Below are 7 oxygen interstitials in crystals that contain selenium. Their gap between filled and empty levels and defect formation energy were calculated using PBE+D3(BJ) as implemented in the unnamed code.

```
crystal	crystal structure	defect	gap between filled and empty levels (eV)	defect formation energy (eV)
Bi2SeO5	Aem2	O interstitial, cell of 33 atoms	2.890	-0.3
InSe	P6_3/mmc	O interstitial, −4.5% biaxial strain in the (0001) plane, cell of 33 atoms	0.884	-0.2
WMoSeS3	P3m1	O interstitial, cell of 25 atoms	0.593	1.6
GaIn3Se4	P3m1	O interstitial, cell of 33 atoms	0.549	-0.6
WMoSe2S2	P3m1	O interstitial, cell of 37 atoms	0.058	0.3
PtSnSe2S2	P3m1	O interstitial, cell of 25 atoms	0.033	-0.7
Sb2Se3	Pnma	O interstitial, cell of 41 atoms	0.000	0.0
```

In this table there is no clear relation between defect formation energy and gap between filled and empty levels. The O interstitial in WMoSeS3 has the highest defect formation energy in the table (1.6 eV), and the O interstitial in PtSnSe2S2 the lowest defect formation energy (−0.7 eV).

Each defect is neutral, and its energy assumes atoms are exchanged with the pure elements.